# Outward shift of the neighbours and defect formation energy in point defects in crystals that contain iron

For this comparison I took 10 point defects in crystals that contain iron and calculated their outward shift of the neighbours and defect formation energy with PBEsol, using VASP.

```
crystal     crystal structure                               defect  mean outward shift of neighbours (Å)  defect formation energy (eV)
GaFe2Co3               P4/mmm  Ga-on-Fe antisite, cell of 24 atoms                                   0.0                         -0.66
AlFe3H                  Pm-3m  Al-on-Fe antisite, cell of 40 atoms                                   0.2                          0.26
FePt                   P4/mmm  Fe-on-Pt antisite, cell of 32 atoms                                   0.0                          1.22
LiFeP                  P4/nmm         Fe vacancy, cell of 23 atoms                                   0.0                          1.74
CeFeSi                 P4/nmm  Ce-on-Fe antisite, cell of 24 atoms                                   0.4                          3.37
BiFeO3                    R3c         Bi vacancy, cell of 29 atoms                                   0.3                          3.42
FePtSi4                  R-3m         Pt vacancy, cell of 23 atoms                                   0.0                          3.51
TaFeSb           half-Heusler         Fe vacancy, cell of 23 atoms                                  -0.1                          3.54
Cs4LiFeBr8             P4/mmm         Cs vacancy, cell of 27 atoms                                   0.1                          4.26
Fe3N                   P6_322   Fe-on-N antisite, cell of 24 atoms                                   0.3                          4.94
```

Knowing the defect formation energy of a crystal in this table does not help much in guessing its outward shift of the neighbours. The defects are neutral, and their energies are for atoms exchanged with the pure elements.